The following table holds calculated mean nearest-neighbour distance and density for 12 crystals of space group P-6m2 that contain nitrogen. The calculations used r2SCAN and were run in the unnamed code.

| crystal | mean nearest-neighbour distance (Å) | density (g/cm³) |
|---|---|---|
| Mo2AsN | 2.30 | 9.06 |
| Hf2CN | 2.26 | 13.15 |
| Hf3TiN4 | 2.23 | 11.94 |
| Hf3MoN4 | 2.23 | 12.75 |
| HfNb3N4 | 2.21 | 9.80 |
| Ta3W2N5 | 2.21 | 15.45 |
| Ta2MoN3 | 2.21 | 13.10 |
| Ta2VN3 | 2.16 | 12.48 |
| WMo7N8 | 2.15 | 10.03 |
| TiW3N4 | 2.14 | 13.64 |
| CrRu3N4 | 2.04 | 9.17 |
| ZnSiN2 | 1.91 | 5.05 |

The mean nearest-neighbour distance ranges from 1.91 Å for ZnSiN2 to 2.30 Å for Mo2AsN. Knowing the density of a crystal here says little about its mean nearest-neighbour distance.